The table covers 8 crystals of space group R-3m. Their effective hole mass and band gap were not measured but calculated, using TPSS as implemented in Quantum ESPRESSO. The crystal structures had been relaxed with r2SCAN before these calculations. The mean atomic mass was worked out from the formula and was not part of the computed results.

```
crystal    hole mass (mₑ)  mean atomic mass (u)  band gap (eV)
CaCN2               0.875                    20          3.992
MgCN2               1.186                    16          3.982
Ba2MgB2O6           1.295                    38          5.096
Ba2ZnB2O6           1.320                    42          4.033
KICl2               1.369                    59          2.281
RbICl2              1.382                    71          2.272
CsICl2              1.521                    83          2.407
Ba2CaB2O6           1.576                    39          4.602
```

Where the mean atomic mass was higher, the effective hole mass was mostly larger too. Not every pair followed it. KICl2 had a higher mean atomic mass than Ba2CaB2O6 (59 u against 39 u), but an effective hole mass of 1.369 mₑ, which was smaller than the 1.576 mₑ of Ba2CaB2O6.

The series KICl2 1.369 mₑ, RbICl2 1.382 mₑ, CsICl2 1.521 mₑ differed in only one element, taken from successive rows of one group, and its effective hole mass increased step by step. The effective hole mass ranged from 0.875 mₑ for CaCN2 to 1.576 mₑ for Ba2CaB2O6.